Films that contain cobalt: density of states near the Fermi level and work function

For 9 films that contain cobalt, density of states near the Fermi level and work function were calculated with PBE, using VASP. The results are tabulated below. The crystal structures used here had been relaxed with LDA.

```json
[
  {"crystal": "Co2C(001)", "crystal structure": "Pnnm", "film": "5.7 Å", "DOS within 0.2 eV of the Fermi level (states/eV per atom)": 1.542, "work function (eV)": 5.099},
  {"crystal": "AlCo(110)", "crystal structure": "CsCl type", "film": "5.9 Å", "DOS within 0.2 eV of the Fermi level (states/eV per atom)": 0.807, "work function (eV)": 4.833},
  {"crystal": "CoNiSiGe(110)", "crystal structure": "P4mm", "film": "4.4 Å", "DOS within 0.2 eV of the Fermi level (states/eV per atom)": 0.791, "work function (eV)": 4.790},
  {"crystal": "CoRe3(10-10)", "crystal structure": "P6_3/mmc", "film": "4.6 Å", "DOS within 0.2 eV of the Fermi level (states/eV per atom)": 1.097, "work function (eV)": 4.680},
  {"crystal": "AlCoW(0001)", "crystal structure": "P3_112", "film": "8.5 Å", "DOS within 0.2 eV of the Fermi level (states/eV per atom)": 0.675, "work function (eV)": 4.546},
  {"crystal": "CoRe2W(10-10)", "crystal structure": "–", "film": "9 Å, W at the surface", "DOS within 0.2 eV of the Fermi level (states/eV per atom)": 1.115, "work function (eV)": 4.498},
  {"crystal": "Al2CoRu(100)", "crystal structure": "P2_1", "film": "9.3 Å", "DOS within 0.2 eV of the Fermi level (states/eV per atom)": 1.229, "work function (eV)": 4.430},
  {"crystal": "Al3Co(111)", "crystal structure": "Cu3Au type", "film": "6.5 Å", "DOS within 0.2 eV of the Fermi level (states/eV per atom)": 0.635, "work function (eV)": 4.360},
  {"crystal": "LaCo2Ge(11-20)", "crystal structure": "R-3m", "film": "8.1 Å", "DOS within 0.2 eV of the Fermi level (states/eV per atom)": 1.041, "work function (eV)": 3.472}
]
```

The table gives no clear connection between density of states near the Fermi level and work function. The largest work function in the table belongs to Co2C(001) (5.099 eV), the smallest to LaCo2Ge(11-20) (3.472 eV).